Table of outward shift of the neighbours and maximum shift of a host atom for point defects in crystals that contain tellurium

Below are the outward shift of the neighbours and maximum shift of a host atom of 9 point defects in crystals that contain tellurium. None of these numbers are measured. They come from PBEsol calculations done in CP2K.

```
crystal	crystal structure	defect	mean outward shift of neighbours (Å)	max. shift of a host atom (Å)
Ge2Sb2Te5	Cm	Sb vacancy (site 2 of 2), cell of 35 atoms	-0.155	0.862
PdTe2	Pa-3	Te vacancy, cell of 23 atoms	-0.010	0.245
TiSn3Te4S4	R3m	S vacancy (next to 2 Sn and 1 Ti), cell of 23 atoms	0.262	0.631
PbTe	rock salt	Te vacancy, cell of 31 atoms	-0.105	0.488
HfSnTe2S2	Imma	Sn-on-Hf antisite, cell of 24 atoms	0.125	0.125
Ge4Te3S	Pm	Ge vacancy (next to 1 S and 5 Te), cell of 31 atoms	-0.022	0.263
Te	P3_121	Te vacancy, cell of 26 atoms	-0.137	0.159
GeSn2Te2Se	P3m1	Sn vacancy (next to 6 Te), cell of 23 atoms	-0.091	0.351
Ge3TeSeS	P3m1	S vacancy, cell of 23 atoms	-0.058	0.166
```

The maximum shift of a host atom is largest for the Sb vacancy in Ge2Sb2Te5, with 0.862 Å, and smallest for the Sn-on-Hf antisite in HfSnTe2S2, with 0.125 Å. The outward shift of the neighbours does not say much about the maximum shift of a host atom here. The two do not follow any clear pattern.